This table gathers calculated values of maximum atomic spin moment and density of states near the Fermi level for 14 films that contain cobalt. The calculations used r2SCAN+rVV10 and were run in the unnamed code. Structural relaxation was done separately, with PBE.

| crystal | crystal structure | film | max. spin moment of an atom (μB) | DOS within 0.2 eV of the Fermi level (states/eV per atom) |
|---|---|---|---|---|
| HfCo2Ni2As2(001) | – | 8 Å, Co at the surface | 1.7 | 0.83 |
| CoRh(11-20) | WC type | 8.0 Å | 2.3 | 0.86 |
| Co3Ge2(11-20) | P-6m2 | 7.9 Å | 1.7 | 0.72 |
| Fe3CoNiPd(010) | Amm2 | 3.7 Å | 3.2 | 0.74 |
| ScTaCo2(110) | P4/mmm | 13.1 Å | 1.4 | 0.54 |
| GaCoAgO3(100) | Pmn2_1 | 6.0 Å | 2.4 | 0.14 |
| Fe2CoNi(010) | Cm | 5.0 Å | 3.2 | 0.80 |
| MnCo2Ni(110) | Pmm2 | 4.1 Å | 3.8 | 0.74 |
| LuMnCoSi2(100) | I-4m2 | 7.7 Å | 3.4 | 0.53 |
| Al2CoRh(110) | P4/mmm | 10.4 Å | 1.1 | 0.30 |
| Co2PdPt(110) | Pmmm | 8.7 Å | 2.2 | 0.90 |
| FeCoNi(11-20) | P3m1 | 6.3 Å | 3.2 | 0.86 |
| TaCo2(10-10) | P6_3/mmc | 12.4 Å | 1.8 | 1.29 |
| Fe3Co2Ni(11-20) | P-3m1 | 8.0 Å | 3.2 | 0.57 |

Here the maximum atomic spin moment and the density of states near the Fermi level appear largely unrelated.